# Calculated band gaps of crystals of space group I4_1/a

I calculated the band gaps for 14 crystals of space group I4_1/a with PBEsol, using Quantum ESPRESSO, and list the results below. The geometries come from a prior relaxation with PBE. The mean atomic mass column comes from the formula alone, not from the calculations. PBEsol usually gives band gaps that are smaller than those measured.

```
crystal	band gap (eV)	mean atomic mass (u)
ZrHfSe4	0.62	97.60
ZrHfS4	1.02	66.33
HfSnO4	2.83	60.20
AgReO4	2.44	59.68
ZrHfO4	4.26	55.62
HfGeO4	4.06	52.52
LaNbO4	4.12	49.30
RbIO4	2.46	46.06
HfSiO4	4.82	45.10
AgTcO4	1.80	44.81
KIO4	2.34	38.33
SnSiO4	1.67	35.13
LiIO4	2.04	32.97
NbAlO4	2.90	30.65
```

The band gap is largest for HfSiO4 and smallest for ZrHfSe4. Sorting by mean atomic mass does not bring the band gap into any clear order. Down the group, the band gap drops steadily: ZrHfO4 4.26 eV, ZrHfS4 1.02 eV, ZrHfSe4 0.62 eV. With mean atomic mass values of 45.10 u and 44.81 u, HfSiO4 and AgTcO4 are almost equal in this respect, yet their band gap differs clearly: 4.82 eV against 1.80 eV.